### Gap between filled and empty levels and defect formation energy of point defects in crystals that contain cadmium, calculated values

Listed in this table are 14 point defects in crystals that contain cadmium, together with their gap between filled and empty levels and defect formation energy. All values were calculated with LDA using SIESTA 5.4.2.

| crystal | crystal structure | defect | gap between filled and empty levels (eV) | defect formation energy (eV) |
|---|---|---|---|---|
| Zn3CdHg2Te6 | P3m1 | Hg vacancy (site 1 of 2), cell of 35 atoms | 0.00 | 0.910 |
| Zn5CdTe3S3 | P3m1 | Te-on-S antisite (site 3 of 3), cell of 36 atoms | 0.00 | 1.011 |
| MgZn2CdO4 | P3m1 | H interstitial, cell of 33 atoms | 0.00 | -0.152 |
| Cd5Te2SeS2 | R3m | S vacancy (site 1 of 2), cell of 29 atoms | 0.26 | 3.331 |
| Cd2AsPSe6 | – | Se-on-Cd antisite (site 2 of 2), sheet, cell of 30 atoms | 0.47 | 2.636 |
| Mg2ZnCdO4 | P3m1 | Zn interstitial, cell of 33 atoms | 0.54 | 1.686 |
| Cd2HgTe3 | I-4m2 | Cd interstitial, cell of 31 atoms | 0.54 | 0.900 |
| Cd2SeS | Pmn2_1 | Se-on-S antisite, cell of 32 atoms | 0.87 | 0.349 |
| Mg3Cd3Te2S4 | Pm | Cd-on-Mg antisite (site 1 of 3), cell of 48 atoms | 1.03 | 1.516 |
| MgZnCdTe3 | P3m1 | Te vacancy (next to 1 Cd and 3 Zn), cell of 23 atoms | 1.26 | 2.904 |
| ZnCd3Se4 | P-43m | Se vacancy, cell of 31 atoms | 1.41 | 2.698 |
| MgZnCd4Se6 | Pm | Se vacancy (site 2 of 6), cell of 23 atoms | 1.43 | 2.707 |
| CdZnS2 | R3m | S vacancy (next to 1 Cd and 3 Zn), cell of 27 atoms | 1.94 | 3.788 |
| Be5CdO6 | Cm | O vacancy (site 5 of 6), cell of 35 atoms | 2.75 | 6.481 |

Crystals with a higher defect formation energy tend, on the whole, to have a larger gap between filled and empty levels as well. Compare the S vacancy in Cd5Te2SeS2 and the Cd-on-Mg antisite in Mg3Cd3Te2S4: the defect formation energy is higher for the S vacancy in Cd5Te2SeS2 (3.331 eV against 1.516 eV), whereas the gap between filled and empty levels of the S vacancy in Cd5Te2SeS2 is smaller (0.26 eV against 1.03 eV). This does not follow the tendency. The energies given here are for neutral defects and assume exchange of atoms with the pure elements.